A table of density and volume per atom for crystals of space group Cmce

For this exercise we take 7 crystals of space group Cmce and tabulate their density and volume per atom, values that were calculated with PBE+D3(BJ) using VASP. The mean atomic mass is fixed by the formula, so it is not among the calculated results.

| crystal | density (g/cm³) | mean atomic mass (u) | volume per atom (Å³) |
|---|---|---|---|
| Br | 4.258 | 79.90 | 31.16 |
| Cl | 2.165 | 35.45 | 27.19 |
| CS2 | 1.659 | 25.38 | 25.40 |
| As | 5.717 | 74.92 | 21.76 |
| Ga | 5.971 | 69.72 | 19.39 |
| F | 1.953 | 19.00 | 16.15 |
| LiP2 | 2.539 | 22.96 | 15.02 |

Broadly speaking, the crystals with a higher mean atomic mass are also those with a larger volume per atom, though the link is a tendency rather than a rule. One exception is As compared with Cl. Its mean atomic mass of 74.92 u exceeds the 35.45 u of Cl, while its volume per atom of 21.76 Å³ is smaller than the 27.19 Å³ of Cl. The volume per atom is largest for Br, at 31.16 Å³, and smallest for LiP2, at 15.02 Å³.